### The surface energy and mean nearest-neighbour distance of films with (11-20) faces

Using UPET 0.3.1 with PET-OMat-S, the surface energy and mean nearest-neighbour distance were calculated for 13 films with (11-20) faces, and the results are gathered in the table.

```
crystal             crystal structure   film  surface energy (J/m²)  mean nearest-neighbour distance (Å)
Ca2SbBr(11-20)                  P-6m2  5.3 Å                  0.263                               3.0107
GaInAsN(11-20)                    R3m  7.6 Å                  0.546                               2.1042
GaCuS2(11-20)                    P3m1  7.5 Å                  0.234                               2.2515
In2SbAs(11-20)                   P3m1  6.8 Å                  0.344                               2.7150
In2TeC(11-20)                     R3m  7.9 Å                  0.376                               2.3469
LuRuS2(11-20)                    R-3m  7.7 Å                  0.636                               2.4392
Al7Ni(11-20)                    P-6m2  4.2 Å                  1.080                               2.6061
Ti3Pt3SiGe2(11-20)               P3m1  8.4 Å                  1.868                               2.5113
Li3AgPCl(11-20)                   R3m  7.1 Å                  0.235                               2.4159
GeTe(11-20)                       R3m  8.4 Å                  0.222                               2.8073
AlGa2As3(11-20)                  P3m1  8.0 Å                  0.599                               2.4648
Si2GeC(11-20)                    P3m1  7.0 Å                  0.841                               1.9892
FeCoNi(11-20)                    P3m1  4.0 Å                  2.147                               2.3510
```

Within this table, the mean nearest-neighbour distance and the surface energy show no clear relation to each other. A close match in mean nearest-neighbour distance does not guarantee a similar surface energy. For In2TeC(11-20) and FeCoNi(11-20), the mean nearest-neighbour distance is 2.3469 Å and 2.3510 Å, while the surface energy is 0.376 J/m² and 2.147 J/m².